# Results for crystals of space group Pmm2: Young's modulus, maximum zone-centre phonon frequency without LO shift and bulk modulus

For 9 crystals of space group Pmm2, the Young's modulus, maximum zone-centre phonon frequency without LO shift and bulk modulus were calculated with MACE-MPA-0, using MACE 0.3.16, and are collected in the table.

\begin{tabular}{lrrr}
\hline
crystal & Young's modulus (GPa) & max. phonon at Γ, no LO shift (cm⁻¹) & bulk modulus (GPa) \\
\hline
TaPtIrW & 305.62 & 151.7 & 300 \\
MnCoPt6 & 164.98 & 188.3 & 211 \\
ZrCu6W & 125.81 & 206.4 & 155 \\
CoNiPt2 & 220.07 & 215.6 & 231 \\
Fe3Cu5 & 128.69 & 238.8 & 135 \\
TiTaCo5Ru & 239.73 & 251.5 & 213 \\
MgCd2HgSe4 & 37.35 & 253.7 & 40 \\
SiGeSn2 & 44.00 & 291.0 & 51 \\
In3As2P & 61.53 & 310.9 & 58 \\
\hline
\end{tabular}

In general, the bulk modulus is lower where the maximum zone-centre phonon frequency without LO shift is higher. An exception is seen for CoNiPt2 and MnCoPt6: CoNiPt2 has the higher maximum zone-centre phonon frequency without LO shift of the two (215.6 cm⁻¹ against 188.3 cm⁻¹), yet its bulk modulus is higher (231 GPa against 211 GPa). At the top of the range in maximum zone-centre phonon frequency without LO shift stands In3As2P with 310.9 cm⁻¹. At the bottom stands TaPtIrW with 151.7 cm⁻¹. Values of bulk modulus of 213 GPa for TiTaCo5Ru and 40 GPa for MgCd2HgSe4 are found, despite nearly equal values of maximum zone-centre phonon frequency without LO shift of 251.5 cm⁻¹ and 253.7 cm⁻¹. Averaged over the 3 crystals that contain platinum, the maximum zone-centre phonon frequency without LO shift is 185.2 cm⁻¹. The remaining crystals average 258.7 cm⁻¹.